### Computed work function and maximum atomic spin moment across films that contain oxygen

The table below lists the work function and maximum atomic spin moment of 10 films that contain oxygen. All values were calculated with PBEsol in the unnamed code.

<table>
<tr><th>crystal</th><th>crystal structure</th><th>film</th><th>work function (eV)</th><th>max. spin moment of an atom (μB)</th></tr>
<tr><td>Sr3Fe2O5(010)</td><td>Immm</td><td>3.8 Å</td><td>2.449</td><td>2.96</td></tr>
<tr><td>MgZnCuO3(11-20)</td><td>P3m1</td><td>6.4 Å</td><td>4.979</td><td>0.54</td></tr>
<tr><td>Nb2Cu3O8(001)</td><td>P-1</td><td>17.3 Å</td><td>6.929</td><td>0.57</td></tr>
<tr><td>Mg4NiO5(100)</td><td>C2/m</td><td>12.8 Å</td><td>4.159</td><td>1.55</td></tr>
<tr><td>Na2LiNi3O6(001)</td><td>P-1</td><td>12.4 Å</td><td>3.494</td><td>0.73</td></tr>
<tr><td>Ca3V3S2O7(100)</td><td>–</td><td>8 Å, S at the surface</td><td>4.795</td><td>1.10</td></tr>
<tr><td>EuO(110)</td><td>–</td><td>9 Å, Eu at the surface</td><td>2.365</td><td>6.59</td></tr>
<tr><td>La2Co2Se2O3(100)</td><td>I4/mmm</td><td>4.0 Å</td><td>4.386</td><td>2.00</td></tr>
<tr><td>Ce2Eu3O5(110)</td><td>–</td><td>9 Å, Ce at the surface</td><td>2.439</td><td>6.53</td></tr>
<tr><td>Ti3SO5(110)</td><td>–</td><td>10 Å, S at the surface</td><td>5.863</td><td>0.19</td></tr>
</table>

At 6.929 eV, Nb2Cu3O8(001) tops the table in work function, while EuO(110) sits at the bottom with 2.365 eV. As a rough rule in this set, the larger the maximum atomic spin moment, the smaller the work function, with some pairs breaking the pattern. La2Co2Se2O3(100) runs against this trend. Its maximum atomic spin moment is larger than that of Na2LiNi3O6(001) (2.00 μB against 0.73 μB), yet its work function is larger (4.386 eV against 3.494 eV).